Calculations with revPBE in Quantum ESPRESSO 7.5 gave minimum direct gaps for 7 crystals of three elements, as tabulated below. The mean atomic mass column is derived from the formula and was not calculated.

```json
[
  {"crystal": "CaMgS2", "structure": "R-3m", "minimum direct gap (eV)": 3.53, "mean atomic mass (u)": 32},
  {"crystal": "SrMgS2", "structure": "R-3m", "minimum direct gap (eV)": 3.05, "mean atomic mass (u)": 44},
  {"crystal": "BaMgS2", "structure": "R-3m", "minimum direct gap (eV)": 2.68, "mean atomic mass (u)": 56},
  {"crystal": "LiInS2", "structure": "I-42d", "minimum direct gap (eV)": 2.20, "mean atomic mass (u)": 46},
  {"crystal": "SnPbO3", "structure": "cubic perovskite", "minimum direct gap (eV)": 1.90, "mean atomic mass (u)": 75},
  {"crystal": "HfGeO4", "structure": "Cmmm", "minimum direct gap (eV)": 1.55, "mean atomic mass (u)": 53},
  {"crystal": "LiInTe2", "structure": "I-42d", "minimum direct gap (eV)": 1.39, "mean atomic mass (u)": 94}
]
```

- Values of minimum direct gap range from 1.39 eV for LiInTe2 to 3.53 eV for CaMgS2.
- In most pairs of crystals, the one with the larger minimum direct gap has the lower mean atomic mass.
- Compare BaMgS2 and LiInS2: BaMgS2 has the larger minimum direct gap (2.68 eV, 2.20 eV), yet its mean atomic mass of 56 u is higher than that of LiInS2, 46 u.
- In the series CaMgS2 3.53 eV, SrMgS2 3.05 eV, BaMgS2 2.68 eV, only one element changes, and minimum direct gap decreases at every step.
- Of the crystals, 3 contain magnesium. Their minimum direct gap averages 3.09 eV, against 1.76 eV for the remainder.